# Table of maximum zone-centre phonon frequency without LO shift, density and Young's modulus for crystals that contain nickel

For 12 crystals that contain nickel, the maximum zone-centre phonon frequency without LO shift, density and Young's modulus were calculated with PET-OMat-S using UPET 0.3.1, and the results are given in the following table.

```
crystal,"max. phonon at Γ, no LO shift (cm⁻¹)",density (g/cm³),Young's modulus (GPa)
Li2TiNiS4 (P2/m),418.74,3.2,79.09
Al5NiPt (R3m),338.86,6.2,89.09
Ni2PdSi4Ge (Pm),376.77,5.7,97.66
Zn2GaInNi4 (Pmmm),255.01,8.8,99.57
TaNi2Si (P4mm),322.40,10.6,103.32
TiNi2Cu (R3m),285.14,7.7,110.62
Ni2SiGe (Pm),391.32,7.3,143.97
TiCoNiSi3 (R3m),339.19,5.0,159.18
TaVNi4 (Pmmn),297.70,10.4,178.79
Al6Ni2CuPt (P3m1),369.75,6.0,187.07
Fe2CoNi3Pd2 (Pmm2),257.48,9.5,201.97
MnFeNi9Pt (P3m1),279.80,10.0,230.49
```

On the whole, where the density was higher, the maximum zone-centre phonon frequency without LO shift was lower. One exception was TaNi2Si, whose density of 10.6 g/cm³ was higher than the 8.8 g/cm³ of Zn2GaInNi4, while its maximum zone-centre phonon frequency without LO shift, 322.40 cm⁻¹, was higher than that of Zn2GaInNi4, 255.01 cm⁻¹. The highest density in the table was that of TaNi2Si (10.6 g/cm³), and the lowest was that of Li2TiNiS4 (3.2 g/cm³). Splitting the table gave a mean density of 5.3 g/cm³ for the 3 crystals that contain titanium and of 8.3 g/cm³ for the others. Whether every one of these crystals could be synthesised was not addressed by the calculations. Some were known only as hypothetical structures.